# Ionisation energy, minimum direct gap and electron affinity of sheets that contain selenium

Logged here are 6 sheets that contain selenium with their ionisation energy, minimum direct gap and electron affinity, computed at the PBEsol level using GPAW. These runs used structures relaxed previously with rev-vdW-DF2.

\begin{tabular}{lrrrr}
\hline
crystal & form & ionisation energy (eV) & minimum direct gap (eV) & electron affinity (eV) \\
\hline
WMoTe2Se2 & single layer & 4.957 & 1.27 & 3.69 \\
GeSnSe2 & single layer & 4.813 & 1.11 & 4.05 \\
WMoTe3Se & 2 layers & 4.605 & 1.12 & 3.72 \\
GeSe & 2 layers & 4.588 & 0.97 & 3.62 \\
PbSe & 4 layers & 4.483 & 0.82 & 3.66 \\
Sn4SeS3 & single layer & 4.336 & 1.05 & 3.46 \\
\hline
\end{tabular}

Minimum direct gap runs from 0.82 eV for PbSe up to 1.27 eV for WMoTe2Se2. By and large, the minimum direct gap rises with the ionisation energy. Crystals whose ionisation energy is higher tend to have a minimum direct gap that is larger. Compare GeSnSe2 and WMoTe3Se. Although GeSnSe2 has the higher ionisation energy (4.813 eV, with 4.605 eV for WMoTe3Se), its minimum direct gap is smaller, at 1.11 eV against 1.12 eV.